# Results for crystals of space group P1: density, band gap and volume per atom

Calculations with PBEsol, run in VASP, provide the density, band gap and volume per atom of the 18 crystals of space group P1 below. The mean atomic mass listed here derives from the formula and needs no calculation.

| crystal | density (g/cm³) | band gap (eV) | mean atomic mass (u) | volume per atom (Å³) |
|---|---|---|---|---|
| Y2Sc4AlGaN8 | 5.090 | 0.437 | 35.40 | 11.55 |
| Al5InAs2P4 | 3.298 | 1.344 | 43.62 | 21.96 |
| SiGe2PbN4O2 | 5.329 | 1.572 | 46.86 | 14.60 |
| AlGa10SbP12 | 4.087 | 0.265 | 50.74 | 20.61 |
| Al3GaIn8P12 | 4.228 | 1.074 | 60.04 | 23.58 |
| Ga2HgS4 | 5.069 | 1.052 | 66.90 | 21.91 |
| AlIn3AsP3 | 4.540 | 0.865 | 67.41 | 24.66 |
| Nb2AsP | 7.413 | 0.000 | 72.93 | 16.33 |
| Zn6Te2Se3S | 5.952 | 0.425 | 76.37 | 21.31 |
| Si3Sn5 | 5.505 | 0.000 | 84.73 | 25.55 |
| Rb2Au2ICl5 | 4.762 | 0.394 | 86.90 | 30.30 |
| In4SbAsP2 | 5.266 | 0.000 | 89.74 | 28.30 |
| Al3PdPt3Ge | 12.032 | 0.000 | 105.65 | 14.58 |
| GaInSb2 | 5.630 | 0.000 | 107.02 | 31.56 |
| AuPtGe5Sn3 | 9.082 | 0.000 | 111.13 | 20.32 |
| Sn2Sb2Te5 | 6.387 | 0.000 | 124.33 | 32.32 |
| La9Pd5Pt | 8.190 | 0.000 | 131.82 | 26.73 |
| CdHg5Te6 | 8.682 | 0.328 | 156.75 | 29.98 |

A higher mean atomic mass generally goes along with a smaller band gap in this table, although the trend is not strict. Compared with Nb2AsP, CdHg5Te6 has a higher mean atomic mass (156.75 u against 72.93 u) and still a band gap that is larger (0.328 eV against 0.000 eV). Averaged over the 3 crystals that contain tin, the band gap is 0.000 eV. The remaining crystals average 0.517 eV.